For 15 point defects in crystals that contain indium the calculated substitution energy and change in volume per atom are given below. The calculations used PBE and were run in VASP.

| crystal | crystal structure | defect | substitution energy (eV) | change in volume (%) |
|---|---|---|---|---|
| Al2Ga3InN6 | P3m1 | Se-doped, cell of 36 atoms | 2.617 | 4.135 |
| AlIn2Sb3 | P3m1 | Pb-doped, cell of 24 atoms | 0.686 | 3.005 |
| ScAl2InO6 | R3 | Zn-doped, cell of 40 atoms | 7.048 | -0.362 |
| MgAlInO4 | R3m | Sc-doped, cell of 28 atoms | -0.523 | 2.988 |
| Al3GaIn2N6 | Cm | Ge-doped, cell of 36 atoms | 3.513 | 1.136 |
| Al2GaInN4 | I-4 | Zn-doped, cell of 32 atoms | 4.260 | 1.035 |
| InPbTe2 | R-3m | Sb-doped, cell of 28 atoms | 0.444 | 0.867 |
| Al2In3SbAs4 | R3m | Si-doped, cell of 30 atoms | 1.704 | 0.250 |
| GaInO3 | R32 | Zn-doped, cell of 40 atoms | 2.048 | -1.043 |
| Al3InN4 | Pm-3m | Pb-doped, cell of 32 atoms | 4.349 | 2.968 |
| InPt5P | P4/mmm | Zn-doped, cell of 28 atoms | 0.064 | -1.246 |
| GaIn3As2P2 | Cm | Cd-doped, cell of 32 atoms | 0.782 | -0.587 |
| AlIn5P6 | Pm | Cd-doped, cell of 24 atoms | 0.966 | -0.231 |
| In2SbP | R3m | Pb-doped, cell of 28 atoms | 0.841 | 1.556 |
| AlInCdO4 | R3m | Pb-doped, cell of 28 atoms | 5.648 | 5.702 |

Knowing the substitution energy of a crystal here says little about its change in volume per atom. For the 10 entries that contain aluminium, the mean change in volume per atom is 2.063 %. The remaining entries give -0.091 %. The change in volume per atom is largest for Pb-doped AlInCdO4, with 5.702 %, and smallest for Zn-doped InPt5P, with -1.246 %. Here the defects carry no charge, and the energies assume that atoms are exchanged with the pure elements.